Here we compare 12 crystals of space group C222. For each, the table gives the formation energy, bulk modulus and longitudinal speed of sound. These were calculated with MACE-MPA-0, using MACE 0.3.16.

```
crystal      formation energy (eV/atom)  bulk modulus (GPa)  longitudinal speed of sound (km/s)
Zr2TiSnO8                        -2.961              150.88                               6.543
Hf2WMoSi8                        -0.363              186.03                               6.412
Al8Cu3Ru                         -0.269              118.52                               6.198
HfGe2SnO8                        -2.177              154.44                               6.143
Ti2WGe6                          -0.273              154.46                               5.851
ZrHf3O8                          -3.674              162.11                               5.501
Al8NiAgIr2                       -0.441              134.50                               5.354
Ge3Sn9O16                        -1.590               61.38                               3.907
AlGaInSb2As                       0.038               49.55                               3.393
NiAuSn8                          -0.091               53.53                               2.970
AuPdSn8                          -0.162               52.19                               2.824
In4AuPdSb4                       -0.125               49.27                               2.798
```

Crystals with a higher formation energy mostly have a lower bulk modulus. This is a tendency, not a strict rule. Hf2WMoSi8 and Zr2TiSnO8 do not fit the tendency. Hf2WMoSi8 has a higher formation energy (-0.363 eV/atom, against -2.961 eV/atom for Zr2TiSnO8). Its bulk modulus is higher all the same (186.03 GPa, against 150.88 GPa).